### Table of density of states near the Fermi level and work function for films that contain molybdenum

The table below lists the density of states near the Fermi level and work function of 13 films that contain molybdenum. All values were calculated with SCAN in GPAW 26.7.0. Before these calculations, the structures were relaxed with PBEsol.

```
crystal,crystal structure,film,DOS within 0.2 eV of the Fermi level (states/eV per atom),work function (eV)
TaMoSi2GeC(100),–,"8 Å, C at the surface",0.5,4.6
WMoSi2Ge2(100),–,"8 Å, Ge at the surface",0.4,4.6
TaMo4(0001),R-3m,13.7 Å,0.6,4.0
TiMoN(110),I4_1md,5.9 Å,0.9,3.5
IrMoO5(110),Amm2,6.8 Å,0.3,6.5
Pt2Mo(001),–,"12 Å, Pt at the surface",0.8,5.6
WMoSi4(100),Cmmm,9.0 Å,0.4,4.3
WMoSi2As2(100),–,"8 Å, As at the surface",0.7,4.9
Ag2Pt4Mo3(001),–,"12 Å, Ag at the surface",0.7,4.7
IrMo(11-20),WC type,8.3 Å,1.0,4.6
TaMoSi2Ge2(100),–,"8 Å, Ge at the surface",0.6,4.3
WMo(010),–,"9 Å, Mo at the surface",0.8,4.8
W2MoSi5As(100),–,"12 Å, As at the surface",0.4,4.5
```

In these data, the work function and the density of states near the Fermi level appear unrelated. Of all crystals in the table, IrMo(11-20) has the highest density of states near the Fermi level, at 1.0 states/eV per atom. The lowest density of states near the Fermi level belongs to IrMoO5(110), at 0.3 states/eV per atom.